This entry records maximum gap near the Fermi level and defect formation energy for 13 point defects in crystals that contain gallium. None of the values are measured: each comes from a PBE calculation in Quantum ESPRESSO 7.5.

| crystal | crystal structure | defect | max. gap near the Fermi level (eV) | defect formation energy (eV) |
|---|---|---|---|---|
| Al2GaInP4 | P-42m | Li interstitial, cell of 33 atoms | 1.452 | 0.462 |
| AlGaO3 | R32 | Al vacancy, cell of 39 atoms | 3.528 | 11.667 |
| Al2GaP3 | Cm | Ga-on-Al antisite (site 4 of 4), cell of 24 atoms | 1.685 | 0.422 |
| AlGaInAs3 | Cm | In-on-Ga antisite (site 2 of 2), cell of 24 atoms | 0.227 | 0.291 |
| GaAlN2 | R-3m | Al-on-Ga antisite, cell of 28 atoms | 2.337 | -2.437 |
| GaN | wurtzite | Cu interstitial, cell of 37 atoms | 1.204 | 5.612 |
| AlGaIn2N4 | P3m1 | In-on-Ga antisite, cell of 32 atoms | 0.419 | 1.088 |
| MgGa4CdO8 | F-43m | O vacancy (next to 1 Cd and 3 Ga), cell of 27 atoms | 0.920 | 3.494 |
| Ga3InN4 | P6_3mc | N vacancy (site 2 of 2), cell of 31 atoms | 1.343 | 2.503 |
| Al3Ga3AsP5 | Cm | Al vacancy (next to 1 As and 3 P), cell of 23 atoms | 1.196 | 4.415 |
| Al3GaSb2P2 | P-4m2 | Ga vacancy, cell of 31 atoms | 0.316 | 1.641 |
| Ga2O3 | R-3c | H interstitial, cell of 41 atoms | 2.330 | 1.969 |
| Al2GaAs2P | P3m1 | P-on-As antisite (next to 4 Al), cell of 24 atoms | 1.267 | -0.283 |

Maximum gap near the Fermi level and defect formation energy do not appear to be connected in any clear way across these crystals. Defect formation energy runs from -2.437 eV for the Al-on-Ga antisite in GaAlN2 up to 11.667 eV for the Al vacancy in AlGaO3.